Films with (001) faces and their calculated minimum direct gap, electron affinity and ionisation energy

Listed below are 18 films with (001) faces together with their minimum direct gap, electron affinity and ionisation energy. These quantities were computed at the PBEsol level, and Quantum ESPRESSO was used for all calculations.

| crystal | crystal structure | film | minimum direct gap (eV) | electron affinity (eV) | ionisation energy (eV) |
|---|---|---|---|---|---|
| CaTe(001) | rock salt | 9.4 Å | 1.6 | 3.0 | 4.65 |
| BiS2(001) | C2/m | 13.2 Å | 1.3 | 3.9 | 4.91 |
| SiO2(001) | C2/c | 3.4 Å | 4.8 | 3.6 | 8.40 |
| NaF(001) | rock salt | 9.3 Å | 5.7 | 1.1 | 6.81 |
| Si(001) | diamond | 8.2 Å, H-capped | 1.4 | 3.8 | 5.14 |
| Na3PS4(001) | – | 14 Å, S at the surface | 2.4 | 3.4 | 5.74 |
| TiO2(001) | I4_1/amd | 14.3 Å | 1.8 | 4.8 | 6.24 |
| MgZr2O5(001) | Cmcm | 15.6 Å | 4.0 | 1.6 | 5.40 |
| Ba2ZrO4(001) | I4/mmm | 20.2 Å | 3.1 | 0.9 | 3.87 |
| Sc2SnS2O3(001) | – | 10 Å, S at the surface | 0.8 | 5.7 | 6.37 |
| TaInO4(001) | P2/c | 7.8 Å | 2.7 | 4.0 | 6.63 |
| LiInO2(001) | I4_1/amd | 4.6 Å | 1.1 | 4.6 | 5.36 |
| MgTa2O6(001) | P4_2/mnm | 9.2 Å | 2.6 | 4.9 | 7.57 |
| Mg3Zn2O5(001) | Immm | 15.0 Å | 1.3 | 3.0 | 4.32 |
| CsReN2F2(001) | C2/c | 6.1 Å | 1.7 | 3.7 | 5.40 |
| KCl(001) | rock salt | 15.6 Å | 5.0 | 1.2 | 6.25 |
| ZrHfO4(001) | – | 8 Å, O at the surface | 3.4 | 3.0 | 6.37 |
| KClO4(001) | Pnma | 3.6 Å | 5.6 | 1.7 | 7.31 |

The largest minimum direct gap in the table is found for NaF(001) (5.7 eV), and the smallest for Sc2SnS2O3(001) (0.8 eV). A tendency for the minimum direct gap to be smaller in crystals whose electron affinity is larger can be seen in the table.

A deviation is observed for TaInO4(001) compared with Mg3Zn2O5(001). Its electron affinity is larger (4.0 eV against 3.0 eV), but its minimum direct gap (2.7 eV) is larger than that of Mg3Zn2O5(001) (1.3 eV). A further exception is found for MgTa2O6(001) and Si(001). Although the electron affinity of MgTa2O6(001) is larger (4.9 eV against 3.8 eV), its minimum direct gap is larger (2.6 eV against 1.4 eV). For the 3 crystals that contain sulfur, the minimum direct gap averages 1.5 eV, against 3.1 eV for all other entries.